For 15 crystals with the cubic perovskite structure, the table gives minimum direct gap and lattice parameter a. The values come from TPSS calculations run in VASP. Mean atomic masses come straight from the formulas, not from the calculations.

| crystal | mean atomic mass (u) | minimum direct gap (eV) | a (Å) |
|---|---|---|---|
| CaTiO3 | 27.2 | 2.4 | 3.8761 |
| TiSnO3 | 42.9 | 1.1 | 3.9259 |
| PbTiO3 | 60.6 | 1.6 | 3.9398 |
| BaTiO3 | 46.6 | 1.9 | 4.0160 |
| KMgF3 | 24.1 | 7.8 | 4.0213 |
| CaZrO3 | 35.9 | 3.8 | 4.1281 |
| ZrSnO3 | 51.6 | 1.7 | 4.1542 |
| KCdF3 | 41.7 | 4.9 | 4.4496 |
| KHgF3 | 59.3 | 3.1 | 4.5834 |
| RbGeBr3 | 79.6 | 0.8 | 5.5661 |
| RbSnBr3 | 88.8 | 0.7 | 5.8647 |
| RbPbBr3 | 106.5 | 1.9 | 5.9691 |
| CsPbBr3 | 116.0 | 1.9 | 6.0164 |
| CsSnI3 | 126.5 | 0.6 | 6.2990 |
| CsPbI3 | 144.2 | 1.6 | 6.4005 |

On the whole, mean atomic mass follows lattice parameter a: where the lattice parameter a is larger, the mean atomic mass tends to be higher. Compare KCdF3 with PbTiO3. KCdF3 has the larger lattice parameter a, 4.4496 Å against 3.9398 Å, and still its mean atomic mass of 41.7 u is lower than the 60.6 u of PbTiO3. The 3 crystals that contain caesium have a mean lattice parameter a of 6.2386 Å, the others one of 4.5412 Å. In RbGeBr3 5.5661 Å, RbSnBr3 5.8647 Å, RbPbBr3 5.9691 Å, only one element changes, going down a group, and the lattice parameter a increases every time.